Table of mean nearest-neighbour distance and band gap for sheets that contain antimony

Listed below are 11 sheets that contain antimony with their mean nearest-neighbour distance and band gap, as calculated with PBE in CP2K 2026.2.

```
crystal        mean nearest-neighbour distance (Å)  band gap (eV)
GeSb2Se4                                      2.80           0.00
Sc3Sb3Te6SeS2                                 2.87           0.84
NbSbS4                                        2.51           0.00
ScInSb2S6                                     2.58           0.95
ScSbTe2S                                      2.88           0.81
AlSbTe2Se                                     2.85           0.62
GaIn2Sb3S9                                    2.60           1.03
SnBiSbSe4                                     2.93           0.57
Ge2BiSbS5                                     2.73           0.71
ScSbTe3                                       2.96           1.05
ScSbS3                                        2.62           1.48
```

The largest mean nearest-neighbour distance was calculated for ScSbTe3, at 2.96 Å, and the smallest mean nearest-neighbour distance for NbSbS4, at 2.51 Å. Sorting the crystals by mean nearest-neighbour distance left their values of band gap without any clear pattern.